Calculated values of the mean nearest-neighbour distance and band gap for 14 crystals of three elements are summarized below. The calculations used LDA as implemented in ABINIT.

\begin{tabular}{lrr}
\hline
crystal & mean nearest-neighbour distance (Å) & band gap (eV) \\
\hline
ZrSi3O8 (P2/m) & 1.7985 & 1.20 \\
InAlN2 (Pmn2\_1) & 1.9298 & 1.25 \\
ScAlN2 (R3m) & 1.9386 & 2.67 \\
GaInN2 (Pmc2\_1) & 1.9790 & 0.69 \\
ZrHf3O8 (P2/m) & 2.0537 & 3.79 \\
SrHgO2 (R-3m) & 2.0702 & 2.51 \\
HgPbO2 (R-3m) & 2.0850 & 0.95 \\
CaSnO3 (cubic perovskite) & 2.1564 & 1.99 \\
HfMoC2 (P-3m1) & 2.2304 & 0.00 \\
LiBr2F (P4/mmm) & 2.3464 & 0.00 \\
LiGa2Pt (Heusler) & 2.6087 & 0.00 \\
LiScPd2 (P4/mmm) & 2.6878 & 0.00 \\
ScAlPd2 (Heusler) & 2.7023 & 0.00 \\
BaSrAl8 (Cmmm) & 2.7776 & 0.00 \\
\hline
\end{tabular}

Taking only the 5 crystals that contain oxygen, the mean band gap comes to 2.09 eV. Over all other entries it is 0.51 eV. As a rule, though not without exceptions, the crystals with the larger band gaps show the smaller mean nearest-neighbour distances.

Compared with ZrSi3O8, ZrHf3O8 has a larger band gap (3.79 eV versus 1.20 eV) but a mean nearest-neighbour distance that is larger (2.0537 Å versus 1.7985 Å), contrary to the general tendency. The same kind of deviation appears for CaSnO3 relative to GaInN2, since CaSnO3 combines a larger band gap (1.99 eV, compared with 0.69 eV) with a larger mean nearest-neighbour distance (2.1564 Å, compared with 1.9790 Å).